The density of states near the Fermi level, degree of spin polarisation near the Fermi level and net spin moment per atom shown for the following 6 crystals that contain titanium were obtained by calculation, with optB88-vdW as the method and VASP 6.6.1 as the code. All geometries had been relaxed with PBE prior to the calculations reported here. The mean atomic mass comes from the formula of each crystal rather than from the calculations.

\begin{tabular}{lrrrrr}
\hline
crystal & structure & DOS within 0.2 eV of the Fermi level (states/eV per atom) & degree of spin polarisation (\%) & mean atomic mass (u) & net moment per atom (μB) \\
\hline
Ca3TiAs2C & P-6m2 & 0.6 & 9 & 47.14 & 0.169 \\
KTi2FeO6 & P4/mmm & 0.2 & 91 & 28.67 & 0.500 \\
SrHfTi2O6 & R32 & 0.4 & 48 & 45.78 & 0.152 \\
Sr2TiRuO6 & P4/mmm & 0.4 & 21 & 42.02 & 0.067 \\
Ti2Co3Ag & R-3m & 1.6 & 39 & 63.40 & 0.348 \\
TiFeO3 & R-3 & 0.5 & 100 & 30.34 & 0.800 \\
\hline
\end{tabular}

Of all entries, Sr2TiRuO6 shows the smallest net spin moment per atom, 0.067 μB, while TiFeO3 shows the largest, 0.800 μB. On the whole, the degree of spin polarisation near the Fermi level and the net spin moment per atom rise together: a higher degree of spin polarisation near the Fermi level mostly goes with a larger net spin moment per atom. One exception is SrHfTi2O6. Its degree of spin polarisation near the Fermi level of 48 % is higher than the 9 % of Ca3TiAs2C, but its net spin moment per atom, 0.152 μB, is smaller than that of Ca3TiAs2C, 0.169 μB.